This table covers minimum direct gaps for 11 crystals that contain sulfur. The numbers come from calculations. They were run in VASP with SCAN. The crystal structures were relaxed beforehand with HSE06. One column is not computed: the mean atomic mass. It is taken from the formula.

| crystal | structure | minimum direct gap (eV) | mean atomic mass (u) |
|---|---|---|---|
| MgS | wurtzite | 4.1 | 28.2 |
| CaS | P6_3/mmc | 3.5 | 36.1 |
| Mg2CdSeS2 | Cmc2_1 | 2.9 | 50.7 |
| Mg6Se5S | C2/m | 2.6 | 47.7 |
| AlAgS2 | I-42d | 2.5 | 49.7 |
| AlCu2BS4 | I-4 | 2.2 | 36.6 |
| AlGa3Ag4S8 | C2 | 1.7 | 57.8 |
| GaCuS2 | R-3m | 1.6 | 49.3 |
| MgHgS2 | Cm | 1.4 | 72.3 |
| Zn2InCuS4 | I-42m | 1.1 | 54.7 |
| Cu2HgGeS4 | I-42m | 0.3 | 66.1 |

MgS has the largest minimum direct gap in the table, at 4.1 eV. Cu2HgGeS4 has the smallest, at 0.3 eV. Compare the minimum direct gap with the mean atomic mass. Crystals with a larger minimum direct gap mostly have a lower mean atomic mass. This is a tendency, not a rule. Not every pair fits. Mg2CdSeS2 has the larger minimum direct gap, 2.9 eV compared with 2.2 eV for AlCu2BS4. Its mean atomic mass, 50.7 u, is higher than the 36.6 u of AlCu2BS4. The mean minimum direct gap is 1.3 eV for the 4 crystals that contain copper. It is 2.7 eV for the remaining ones.